The table below lists the formation energy and minimum direct gap of 10 crystals that contain antimony, all calculated with LAK in VASP.

| crystal | structure | formation energy (eV/atom) | minimum direct gap (eV) |
|---|---|---|---|
| Cs2AgSbCl6 | Fm-3m | −1.62 | 2.9 |
| TlSbO3 | R-3 | −1.58 | 3.2 |
| Cs2AgSbI6 | Fm-3m | −1.12 | 1.7 |
| Li3SbS4 | I-43m | −0.89 | 2.7 |
| K4CdSb2 | R-3m | −0.54 | 1.1 |
| Al4SbAs3 | Pmm2 | −0.47 | 1.5 |
| AlInSbAs | R3m | −0.38 | 0.5 |
| Al3Sb2As | P3m1 | −0.31 | 0.9 |
| LiBeSb | P6_3mc | −0.22 | 1.5 |
| InBSbAs | R3m | 0.10 | 0.3 |

No crystal in the table has a minimum direct gap above that of TlSbO3, which comes to 3.2 eV, and none falls below that of InBSbAs, at 0.3 eV. On the whole, crystals with a higher formation energy have a smaller minimum direct gap, though the rule is not strict. The comparison of LiBeSb with AlInSbAs goes against the trend. With −0.22 eV/atom to −0.38 eV/atom, LiBeSb has the higher formation energy, but with 1.5 eV to 0.5 eV, its minimum direct gap is the larger of the two. Averaged over the 4 crystals that contain arsenic, the minimum direct gap is 0.8 eV. For the others, it is 2.2 eV.